**Crystals of space group I4/m that contain oxygen compared by band gaps**

For 8 crystals of space group I4/m that contain oxygen, the band gaps were calculated with r2SCAN using VASP, and the results are collected below. Each crystal structure had first been relaxed with PBEsol, and these calculations build on that. The column for the mean atomic mass is taken from the formula rather than from the calculations.

```
crystal    band gap (eV)  mean atomic mass (u)
Sr2TiRuO6            0.0                 42.02
Ca2TiPbO6            2.1                 43.12
Sr2ZrRuO6            0.0                 46.35
Sr2ZrSnO6            4.8                 48.12
Ca2LaTaO6            4.0                 49.60
Sr2TaGaO6            4.7                 52.19
Sr2HfRuO6            0.0                 55.08
ZrRuPb2O6            0.0                 70.27
```

Averaged over the 4 crystals that contain ruthenium, the band gap is 0.0 eV. For the rest it is 3.9 eV. The band gap and the mean atomic mass vary largely independently of each other across the table. Calculations of this kind do not show whether all of these crystals can actually be made, and some of them exist only on paper.